Computed Debye temperature and product of resistivity and mean free path for crystals that contain iridium

Computed with PBEsol (unnamed code): Debye temperature and product of resistivity and mean free path for 7 crystals that contain iridium.

<table>
<tr><th>crystal</th><th>elastic Debye temperature (K)</th><th>resistivity × mean free path (×10⁻¹⁶ Ω m²)</th></tr>
<tr><td>NiIrSi2 (Pmm2)</td><td>450</td><td>14.677</td></tr>
<tr><td>CuIrWMo (Pmm2)</td><td>383</td><td>9.402</td></tr>
<tr><td>AgRhIr2 (P3m1)</td><td>350</td><td>5.887</td></tr>
<tr><td>CuIr (Pmmn)</td><td>342</td><td>7.574</td></tr>
<tr><td>PdIrO2 (R-3m)</td><td>309</td><td>25.640</td></tr>
<tr><td>Ir3Si (Cu3Au type)</td><td>398</td><td>8.386</td></tr>
<tr><td>CuIr (WC type)</td><td>345</td><td>6.391</td></tr>
</table>

There is no clear relation between the product of resistivity and mean free path and the Debye temperature in this table. The Debye temperature ranges from 309 K for PdIrO2 to 450 K for NiIrSi2.